On the density, volume per atom and minimum direct gap of crystals of space group R3m

Calculated values of the density, volume per atom and minimum direct gap are given below for 7 crystals of space group R3m. They were obtained with r2SCAN+D4, using the unnamed plane-wave code. No calculation enters the mean atomic mass, which is fixed by the formula of each crystal.

```
crystal     mean atomic mass (u)  density (g/cm³)  volume per atom (Å³)  minimum direct gap (eV)
ZnO                        40.69            5.774                 11.70                      1.2
KClO3                      24.51            2.581                 15.77                      5.5
AlGa3As2P2                 55.99            4.369                 21.28                      1.6
Ga2In5P7                   66.45            4.611                 23.93                      1.0
In2SeS                     85.17            5.013                 28.21                      1.0
Bi2Te3                    160.15            7.441                 35.74                      0.6
InTe                      121.21            5.540                 36.33                      0.8
```

As a rule, though not without exceptions, the crystals with the larger minimum direct gaps are those with the lower densities. An exception is provided by ZnO and Ga2In5P7. The minimum direct gap is larger for ZnO, at 1.2 eV compared with 1.0 eV, yet the density of ZnO is higher, at 5.774 g/cm³ compared with 4.611 g/cm³. Among the crystals listed, Bi2Te3 has the highest density, at 7.441 g/cm³, whereas the lowest density, 2.581 g/cm³, belongs to KClO3.